### Calculated outward shift of the neighbours and defect formation energy for point defects in crystals that contain titanium

This entry covers 14 point defects in crystals that contain titanium. Their outward shift of the neighbours and defect formation energy come from MACE-MPA-0 calculations run in MACE 0.3.16.

```
crystal     crystal structure                                                      defect  mean outward shift of neighbours (Å)  defect formation energy (eV)
Ti4PbP6O24                R-3                  Ti vacancy (site 2 of 2), cell of 34 atoms                                   0.3                         16.16
Li3Ti8O16               P-4m2                   O vacancy (site 4 of 4), cell of 26 atoms                                   0.2                          5.84
SrTiO3                 I4/mcm                   O vacancy (4-fold site), cell of 39 atoms                                   0.1                          4.78
ZrHfTiN3                 I4mm                                Hf vacancy, cell of 29 atoms                                   0.1                          2.84
ScTiH4                   R-3m                                Ti vacancy, cell of 23 atoms                                   0.1                          2.57
Ti4AlCdC2               P-6m2                                Al vacancy, cell of 31 atoms                                   0.0                          2.44
TiNbAl2Ru4               R-3m  Ru vacancy (next to 4 Al, 3 Nb and 1 Ti), cell of 31 atoms                                   0.0                          2.18
BaTiO3                   P4mm                         Ti-on-Ba antisite, cell of 30 atoms                                   0.0                          2.03
TiAl8Cu2Rh               P422                  Cu vacancy (site 1 of 2), cell of 23 atoms                                  −0.1                          1.49
HfTiCN                  I-4m2         C vacancy (next to 2 Hf and 4 Ti), cell of 31 atoms                                   0.1                          1.39
TiTaSi4                  Amm2                  Si vacancy (site 1 of 4), cell of 29 atoms                                   0.0                          0.66
TiAl5Co                P4/mmm          Co-on-Al antisite (11-fold site), cell of 28 atoms                                  −0.1                          0.38
Ti4HgPbC2               P-6m2                         Hg-on-Pb antisite, cell of 32 atoms                                   0.0                         −0.31
TiNbCo4                 F-43m                         Ti-on-Nb antisite, cell of 24 atoms                                   0.0                         −0.43
```

Looking at the defect formation energy, the Ti-on-Nb antisite in TiNbCo4 is at the low end of the table with −0.43 eV and the Ti vacancy in Ti4PbP6O24 at the high end with 16.16 eV. As a rule, the outward shift of the neighbours and the defect formation energy go up together here, though not in every case. It does not hold for the C vacancy in HfTiCN and the Al vacancy in Ti4AlCdC2. Here the crystal with the larger outward shift of the neighbours, the C vacancy in HfTiCN (0.1 Å against 0.0 Å), is also the one whose defect formation energy is lower (1.39 eV against 2.44 eV). Splitting the table helps here: 4 crystals contain oxygen, with a mean defect formation energy of 7.20 eV, against 1.32 eV for the others. The defects carry no charge, and the energies assume atoms are exchanged with the pure elements.